### Maximum zone-centre phonon frequency without LO shift and bulk modulus of crystals that contain arsenic

This table contains calculated values of the maximum zone-centre phonon frequency without LO shift and bulk modulus for 9 crystals that contain arsenic. The calculations were made with MACE-MPA-0+D3(BJ) in MACE.

\begin{tabular}{lrrr}
\hline
crystal & structure & max. phonon at Γ, no LO shift (cm⁻¹) & bulk modulus (GPa) \\
\hline
Al2InSbAs2 & Cm & 351 & 66.0 \\
Bi3AsSe6 & Cm & 209 & 34.7 \\
In7BAs2P6 & Pm & 519 & 71.0 \\
AgAsBr4 & C2/m & 220 & 16.6 \\
GaAs & wurtzite & 256 & 76.4 \\
Ge3As2P & C2/m & 323 & 51.1 \\
InAs & zinc blende & 217 & 58.0 \\
Ga5InAs3P3 & Pm & 364 & 76.8 \\
Al2BSbAs2 & Cm & 441 & 81.0 \\
\hline
\end{tabular}

Where the maximum zone-centre phonon frequency without LO shift is higher, the bulk modulus is usually higher too. This does not hold for Al2InSbAs2 and GaAs. The maximum zone-centre phonon frequency without LO shift of Al2InSbAs2 is higher, 351 cm⁻¹ against 256 cm⁻¹, while its bulk modulus is lower, 66.0 GPa against 76.4 GPa. Among the crystals listed, the maximum zone-centre phonon frequency without LO shift is highest for In7BAs2P6 at 519 cm⁻¹ and lowest for Bi3AsSe6 at 209 cm⁻¹. A similar maximum zone-centre phonon frequency without LO shift does not imply a similar bulk modulus: AgAsBr4 and InAs have 220 cm⁻¹ and 217 cm⁻¹ but 16.6 GPa and 58.0 GPa. The 3 crystals that contain phosphorus have a mean maximum zone-centre phonon frequency without LO shift of 402 cm⁻¹, the others one of 282 cm⁻¹.